**Distance to the site's neighbours and density of states near the Fermi level for a set of point defects in crystals that contain platinum**

This table gives the distance to the site's neighbours and density of states near the Fermi level of 10 point defects in crystals that contain platinum. The figures were calculated, using r2SCAN+D3(BJ) within the unnamed code.

```
crystal,crystal structure,defect,mean distance to neighbours (Å),DOS within 0.4 eV of the Fermi level (states/eV per atom)
PtTeS,P-3m1,"Bi-doped, cell of 24 atoms",2.7637,0.402
TiNb2PtS8,P3m1,"Zr-doped, cell of 48 atoms",2.5368,0.341
PtTe2,CdI2 type,"Bi-doped, cell of 27 atoms",2.7843,0.318
Pt5Te2Se8,P3m1,"Cl-doped, cell of 60 atoms",2.5926,0.313
VPt3S8,P-3m1,"Bi-doped, cell of 36 atoms",2.6429,0.300
PtTeSe,P3m1,11.1% P,2.4509,0.261
Pt2TeSe2S,P3m1,25% Cl,2.5627,0.257
PtSe2,CdI2 type,11.1% Mg,2.6205,0.257
PdPt5Se12,C2/m,"Br-doped, cell of 36 atoms",2.7091,0.187
Pt3SnSe6S2,P3m1,"Sb-doped, cell of 48 atoms",2.6385,0.162
```

Knowing the distance to the site's neighbours of a crystal here tells us little about its density of states near the Fermi level. The distance to the site's neighbours hardly separates Bi-doped VPt3S8 (2.6429 Å) from Sb-doped Pt3SnSe6S2 (2.6385 Å). The density of states near the Fermi level, by contrast, does: 0.300 states/eV per atom against 0.162 states/eV per atom.